Crystals of three elements: band gaps

The table below lists the band gaps of 13 crystals of three elements, calculated with HSE12 in VASP 6.6.1. The starting point for these calculations was a set of structures already relaxed with PBEsol. The mean atomic mass in the table is not a result of the calculations but follows directly from the formula.

| crystal | structure | mean atomic mass (u) | band gap (eV) |
|---|---|---|---|
| ScCrO3 | R3c | 28.99 | 5.45 |
| Al3AsP2 | P3m1 | 36.30 | 2.27 |
| Al3As2P | I-4m2 | 43.63 | 2.36 |
| CrSbO3 | R3c | 44.35 | 4.03 |
| BaNiO3 | P6_3mc | 48.80 | 3.58 |
| AlInS2 | C2/c | 51.48 | 1.01 |
| Ga3AsP2 | P3m1 | 57.67 | 2.31 |
| CrBiO3 | R3c | 61.79 | 3.76 |
| In3AsP2 | P3m1 | 80.22 | 1.28 |
| In4TeS3 | Pm | 85.38 | 1.27 |
| CaAgSb | Pnma | 89.90 | 0.53 |
| In2TeS | Pmn2_1 | 97.32 | 1.40 |
| HfPdSi | Pnma | 104.33 | 0.00 |

In most cases, a crystal with a larger band gap has a lower mean atomic mass, though this should be read as a tendency rather than a strict rule. Looking closely, CrBiO3 and Al3AsP2 do not fit the pattern. The band gap is 3.76 eV for CrBiO3 and 2.27 eV for Al3AsP2, while the mean atomic mass is 61.79 u for CrBiO3 and 36.30 u for Al3AsP2, so the mean atomic mass of CrBiO3 is higher. The 4 crystals that contain oxygen have a mean band gap of 4.21 eV, while the remaining ones average 1.38 eV.